VASP calculations with PBEsol give the density of states near the Fermi level and change in volume per atom of the 14 point defects in crystals that contain indium listed here.

| crystal | crystal structure | defect | DOS within 0.4 eV of the Fermi level (states/eV per atom) | change in volume (%) |
|---|---|---|---|---|
| In2Cu3Ag3 | Pmm2 | 25% Cd | 0.296 | -0.5 |
| InAg | Pm | 10% Cd | 0.321 | 3.0 |
| AlInAs2 | P-3m1 | Cd-doped, cell of 36 atoms | 0.405 | 1.0 |
| Al3InC3 | P-6m2 | 8.33% Sn | 0.220 | 2.0 |
| GaInAsN | Pmm2 | 25% Si, −2% biaxial strain in the (100) plane | 0.168 | -2.9 |
| InAu3 | Pmmn | 12.5% Cd | 0.289 | -0.3 |
| InPd5P | P4/mmm | 25% As | 0.212 | 1.1 |
| In2Cu3Pd3 | Pmm2 | 16.7% Au | 0.314 | 2.4 |
| InAuTe2 | R3m | 14.3% Si | 0.240 | -1.2 |
| ZrInFeCo | F-43m | 25% Ta | 0.735 | -1.4 |
| Hf3InN4 | Pm-3m | Sn-doped, cell of 32 atoms | 0.283 | 0.6 |
| In2Au | antifluorite | 12.5% Ag | 0.323 | 0.0 |
| Ti3InC | Pm-3m | 16.7% Ta | 0.751 | 1.2 |
| YIn3N4 | Pm-3m | C-doped, cell of 32 atoms | 0.269 | 0.6 |

Density of states near the Fermi level and change in volume per atom show no clear relation in this table. Extremes of density of states near the Fermi level: Ti3InC with 16.7% Ta at 0.751 states/eV per atom and GaInAsN with 25% Si at 0.168 states/eV per atom. InAg with 10% Cd and In2Au with 12.5% Ag have nearly the same density of states near the Fermi level (0.321 states/eV per atom and 0.323 states/eV per atom) but clearly different changes in volume per atom (3.0 % and 0.0 %).